Computed values of the maximum gap near the Fermi level, maximum shift of a host atom and defect formation energy are given for 12 point defects in crystals that contain silicon. We used PBEsol within GPAW 26.7.0.

```
crystal    crystal structure                                                       defect  max. gap near the Fermi level (eV)  max. shift of a host atom (Å)  defect formation energy (eV)
Si3Ge7                   R3m            Ge-on-Si antisite (site 2 of 3), cell of 30 atoms                                0.33                          0.042                         −0.06
SiGe2                   Imma  Si-on-Ge antisite (next to 2 Ge and 2 Si), cell of 30 atoms                                0.36                          0.041                         −0.03
Si2Ge                     Cm            Ge-on-Si antisite (site 2 of 8), cell of 24 atoms                                0.38                          0.039                         −0.03
Si3Ge5                    Cm            Ge-on-Si antisite (site 2 of 3), cell of 32 atoms                                0.47                          0.041                         −0.04
SiGe             zinc blende                          Si-on-Ge antisite, cell of 32 atoms                                0.49                          0.039                         −0.09
TiSi3C4                 Pmm2                                 Ti vacancy, cell of 31 atoms                                0.51                          0.881                          6.42
Si3SnC4                P-43m                                 Si vacancy, cell of 31 atoms                                1.24                          0.261                          7.58
Si2GeN4               P2_1/m                            Cu interstitial, cell of 29 atoms                                1.88                          0.128                          3.79
SiC                   P6_3mc                             F interstitial, cell of 33 atoms                                2.00                          0.084                          1.95
SiGe5N8                   Pm            Si-on-Ge antisite (site 2 of 5), cell of 28 atoms                                2.40                          0.093                         −2.39
SiGeSnO6                  P1                    O vacancy (site 5 of 6), cell of 26 atoms                                2.92                          0.447                          3.91
Zr2SiGeO8              P-4m2          O vacancy (next to 1 Ge and 1 Zr), cell of 23 atoms                                3.78                          0.411                          4.11
```

Averaged over the 9 crystals that contain germanium, the maximum shift of a host atom is 0.142 Å. The other crystals give a mean of 0.409 Å. A larger maximum shift of a host atom usually goes with a higher defect formation energy in this set. The Si-on-Ge antisite in SiGe5N8 and the Ge-on-Si antisite in Si2Ge form an exception. The Si-on-Ge antisite in SiGe5N8 leads in maximum shift of a host atom, with 0.093 Å against 0.039 Å. Its defect formation energy is lower nonetheless, with −2.39 eV against −0.03 eV.

All defects are neutral, and their energies are given for exchange of atoms with the pure elements.